We calculate the densities of 10 crystals that contain carbon with PBE in VASP 6.6.1 and collect the values in the table below. The mean atomic mass is not a result of the calculations but follows from the formula.

| crystal | structure | density (g/cm³) | mean atomic mass (u) |
|---|---|---|---|
| Ge4BC3 | Pmn2_1 | 5.5 | 42 |
| K3C | Cu3Au type | 1.6 | 32 |
| TaC3 | P6/mmm | 6.7 | 54 |
| Zn3C4 | Pm-3m | 5.7 | 35 |
| Si4C3 | P-43m | 3.0 | 21 |
| W2C5F | P4/mmm | 10.6 | 56 |
| Si5C | Cmmm | 3.2 | 25 |
| AuCF | P4/nmm | 10.1 | 76 |
| Hf4C | P-3m1 | 12.7 | 145 |
| Hf5C3 | Im-3m | 13.3 | 116 |

The table shows a tendency for the mean atomic mass to increase with the density. Zn3C4 and Ge4BC3 go against this tendency: Zn3C4 has the higher density (5.7 g/cm³ against 5.5 g/cm³), yet its mean atomic mass is lower (35 u against 42 u).

The volume per atom explains the result. For Ge4BC3 it is 12.73 Å³, for Zn3C4 only 10.12 Å³. This difference more than makes up for the heavier atoms of Ge4BC3, so Ge4BC3 has the lower density. Hf5C3 has the highest density in the table, 13.3 g/cm³, and K3C the lowest, 1.6 g/cm³.